Shear modulus, mean nearest-neighbour distance and bulk modulus of crystals of two elements from calculation

Calculations with r2SCAN+SOC in the unnamed plane-wave code provided the shear modulus, mean nearest-neighbour distance and bulk modulus of the 14 crystals of two elements listed here.

| crystal | shear modulus (GPa) | mean nearest-neighbour distance (Å) | bulk modulus (GPa) |
|---|---|---|---|
| NaBi (P4/mmm) | 12.2 | 3.4207 | 29 |
| LaIn3 (Cu3Au type) | 30.8 | 3.3695 | 55 |
| SnSe (rock salt) | 32.0 | 3.0065 | 53 |
| LaPd3 (Cu3Au type) | 48.1 | 2.9706 | 119 |
| SnS (rock salt) | 33.5 | 2.9022 | 59 |
| HfMo2 (cubic Laves) | 73.5 | 2.8204 | 208 |
| ZrIr3 (Cu3Au type) | 162.4 | 2.7968 | 288 |
| ZrZn2 (cubic Laves) | 59.6 | 2.7451 | 114 |
| TiRu (CsCl type) | 116.5 | 2.6561 | 229 |
| CdSe (wurtzite) | 14.9 | 2.6546 | 51 |
| CdS (wurtzite) | 17.0 | 2.5434 | 60 |
| Si4Sn (C2/m) | 55.7 | 2.3928 | 82 |
| WO3 (ReO3 type) | 137.9 | 1.8974 | 256 |
| TcO3 (ReO3 type) | 126.1 | 1.8664 | 236 |

In this set, NaBi has the lowest bulk modulus, 29 GPa, and ZrIr3 the highest, 288 GPa. In general, the bulk modulus is higher where the shear modulus is higher. SnSe does not follow this tendency: its shear modulus is higher than that of CdS (32.0 GPa compared with 17.0 GPa), yet its bulk modulus is lower (53 GPa compared with 60 GPa). Crystals that contain tin, 3 in this table, reach a mean bulk modulus of 65 GPa. The remaining crystals have a mean of 150 GPa.